The following 11 crystals of three elements were calculated with AM05 in SIESTA 5.4.2, and the table reports their elastic constant C13 and elastic constant C12. The mean atomic mass given in the table is derived from the composition alone.

| crystal | mean atomic mass (u) | C13 (GPa) | C12 (GPa) |
|---|---|---|---|
| ZrSF2 (P4/mmm) | 40 | 12.15 | 9 |
| LiInSe (P4/mmm) | 67 | -2.63 | 15 |
| GaAlSb2 (P-4m2) | 85 | 37.43 | 20 |
| BaMg2Sb2 (P-3m1) | 86 | 22.88 | 24 |
| Be2TeS (P-4m2) | 44 | 52.30 | 25 |
| Cd2TeSe (P3m1) | 108 | 33.83 | 39 |
| Hg4Se3S (P3m1) | 134 | 39.89 | 49 |
| InCuO2 (R-3m) | 53 | 102.89 | 73 |
| GaCuO2 (R-3m) | 41 | 105.80 | 79 |
| TiSnO3 (P4mm) | 43 | 54.54 | 84 |
| TiHgN2 (P3m1) | 69 | 89.89 | 121 |

The elastic constant C12 is highest for TiHgN2 and lowest for ZrSF2, with values of 121 GPa and 9 GPa respectively. The elastic constants C13 and elastic constants C12 broadly follow each other: where the elastic constant C13 is higher, the elastic constant C12 is mostly higher too. A case that does not fit is the comparison of InCuO2 (elastic constant C13 102.89 GPa, elastic constant C12 73 GPa) with TiSnO3 (elastic constant C13 54.54 GPa, elastic constant C12 84 GPa), where the higher elastic constant C13 is accompanied by a lower elastic constant C12. Splitting the table by whether the crystals contain oxygen gives mean elastic constants C12 of 79 GPa for those 3 and 38 GPa for the rest.